Computed formation energy and band gap for crystals of space group Pmn2_1 that contain antimony

We calculated the formation energy and band gap of 16 crystals of space group Pmn2_1 that contain antimony with PBE+D3(BJ), running the calculations in GPAW. The table gathers the results. One column needs no calculation at all: the mean atomic mass comes straight from the formula.

```
crystal	mean atomic mass (u)	formation energy (eV/atom)	band gap (eV)
CoCuSb6	106.6	0.04	0.00
CuSbS2	62.4	-0.26	0.00
InAuSbCl	117.2	-0.22	0.00
CuSbTe2	110.1	0.09	0.00
NbSbTe4	120.8	-0.14	0.00
BiSbTe4	140.2	-0.05	0.00
CuSbSe2	85.8	-0.03	0.00
Sb4Se5S	91.4	-0.28	0.82
Al2SbAs	62.7	-0.23	0.86
Sb4Se3S3	82.0	-0.32	0.91
CuSbCl2F2	49.0	-1.23	0.96
SbAsS3	58.6	-0.29	1.01
BiSbSe2I2	123.7	-0.54	1.35
Sb2SeSI2	101.4	-0.52	1.43
BiSbS2Br2	92.4	-0.69	1.70
NbSbO4	46.4	-2.06	2.58
```

A crystal with a larger band gap will, more often than not, have a lower formation energy. Sb2SeSI2 and CuSbCl2F2 run against this tendency. Sb2SeSI2 has the larger band gap of the two (1.43 eV and 0.96 eV), while its formation energy is higher (−0.52 eV/atom and −1.23 eV/atom). Averaged over the 3 crystals that contain tellurium, the band gap is 0.00 eV, compared with 0.89 eV for the remaining crystals.

We cannot tell from these calculations whether all of the crystals can be made. Some of them exist only on paper.